On the volume per atom and band gap of crystals that contain lead

For 12 crystals that contain lead I calculated the volume per atom and band gap with PBE, using Quantum ESPRESSO, and the following table sets out the results. One column differs from the others: the mean atomic mass is given by the formula, not by the calculations.

```
crystal,volume per atom (Å³),mean atomic mass (u),band gap (eV)
Cs2SrPbF6 (Fm-3m),23.0,67.5,4.890
SrZrTiPbO6 (Pm),14.0,53.0,2.791
PtRhPb4 (Cmme),23.6,187.8,0.000
ZrTi2Pb3O9 (Pmm2),14.4,63.5,2.222
Pt6PbSb (P4/mmm),17.3,187.4,0.000
Zn2PbBiP (P4mm),26.4,115.6,0.000
HgPdPb4 (I422),27.0,189.3,0.000
ZrPbSeO2 (P4mm),20.1,81.9,2.225
BaSn2PbO6 (Pmm2),14.5,67.8,0.602
GePbO4 (Cmmm),12.1,57.3,0.000
MgPb (NiAs type),28.8,115.8,0.000
Sc2Pb2P2C (P-6m2),22.6,82.6,0.000
```

Of the crystals in the table, MgPb has the largest volume per atom (28.8 Å³) and GePbO4 the smallest (12.1 Å³). Where the mean atomic mass is higher, the volume per atom is mostly larger as well. Not every pair fits. For Pt6PbSb and Cs2SrPbF6 the mean atomic mass is 187.4 u and 67.5 u, the volume per atom 17.3 Å³ and 23.0 Å³, so Pt6PbSb has the smaller volume per atom in spite of its higher mean atomic mass. Likewise, PtRhPb4 has a higher mean atomic mass than MgPb, at 187.8 u compared with 115.8 u, while its volume per atom, 23.6 Å³, is smaller than that of MgPb, which is 28.8 Å³.